### Crystals of space group R3m: bulk modulus, elastic constant C44 and density

The entries in the table are the bulk modulus, elastic constant C44 and density of 11 crystals of space group R3m, computed with PET-OMAD-S in UPET.

```
crystal      bulk modulus (GPa)  C44 (GPa)  density (g/cm³)
Zr3Ta2Nb2N7                 267      191.3            9.903
HfVWC2                      234      108.0           12.316
Mo2Si5C7                    217       66.9            4.508
In3Au2Sn                     68       12.5           10.037
Si5Ge3Sn2                    67       27.7            4.261
Cd5Se4S                      53       12.7            5.508
Ga2In5SbAs6                  52       22.6            5.533
HgCdSe2                      51       12.5            6.869
In4Sb2AsP                    48       18.9            5.493
Cd8Te3Se4S                   47       11.5            5.661
Mg2Cd2HgTe5                  38        9.0            5.440
```

Crystals with a higher bulk modulus tend to have a higher elastic constant C44 as well, although the trend is not without exceptions. The trend does not hold for In3Au2Sn and Ga2In5SbAs6. With 68 GPa, In3Au2Sn has the higher bulk modulus (against 52 GPa for Ga2In5SbAs6), but its elastic constant C44 is lower: 12.5 GPa against 22.6 GPa. If we separate the 4 crystals that contain cadmium from the others, their mean elastic constant C44 is 11.4 GPa against 64.0 GPa. We should keep in mind that such calculations do not show whether every one of these crystals can be made. Some are known only on paper.